Formation energy and mean nearest-neighbour distance computed for crystals of three elements

Calculated formation energy and mean nearest-neighbour distance of 10 crystals of three elements (PBEsol, VASP 6.6.1).

| crystal | formation energy (eV/atom) | mean nearest-neighbour distance (Å) |
|---|---|---|
| HfSn2O6 (P-3m1) | -2.24 | 2.175 |
| Ta3NbC4 (P4/mmm) | -0.67 | 2.213 |
| Au3IrN (Pm-3m) | 1.05 | 2.277 |
| AlBSb2 (Cm) | 0.44 | 2.285 |
| ZnGeS2 (R-3m) | -0.39 | 2.567 |
| TaGe2Pb (P-4m2) | 0.71 | 2.577 |
| Pd4GeSn (P-6m2) | -0.47 | 2.611 |
| LiAlTe2 (I-42d) | -0.66 | 2.653 |
| MgCdTe2 (Cm) | -0.60 | 2.793 |
| ZnPb2Te3 (I-4m2) | -0.15 | 2.882 |

These entries show no clear dependence of the mean nearest-neighbour distance on the formation energy. The mean nearest-neighbour distance ranges from 2.175 Å for HfSn2O6 to 2.882 Å for ZnPb2Te3.